**Calculated band gap and density of crystals that contain cadmium**

In this table you will find 8 crystals that contain cadmium. I computed their band gap and density with LDA, running VASP. The mean atomic mass in the table is not a result of the calculations. It follows directly from the formula.

```
crystal             band gap (eV)  density (g/cm³)  mean atomic mass (u)
CdC2 (I4/mmm)                3.25             5.09                  45.5
CdO (rock salt)              0.00             8.56                  64.2
CsCdCl3 (P4/mmm)             1.55             4.33                  70.3
CdSe (wurtzite)              0.44             5.82                  95.7
CdSe (zinc blende)           0.43             5.81                  95.7
SrCd (CsCl type)             0.00             5.61                 100.0
SrCd3 (ReO3 type)            0.00             2.65                 106.2
SrCd3 (Fm-3m)                0.00             7.49                 106.2
```

Splitting the table into the 3 crystals that contain strontium and the rest, I find mean values of band gap of 0.00 eV and 1.13 eV. Where the band gap is larger, the mean atomic mass is mostly lower. I would point to CdSe (wurtzite) and CdO as a case that goes against this. Although CdSe (wurtzite) has the larger band gap (0.44 eV, compared with 0.00 eV), its mean atomic mass (95.7 u) is higher than that of CdO (64.2 u).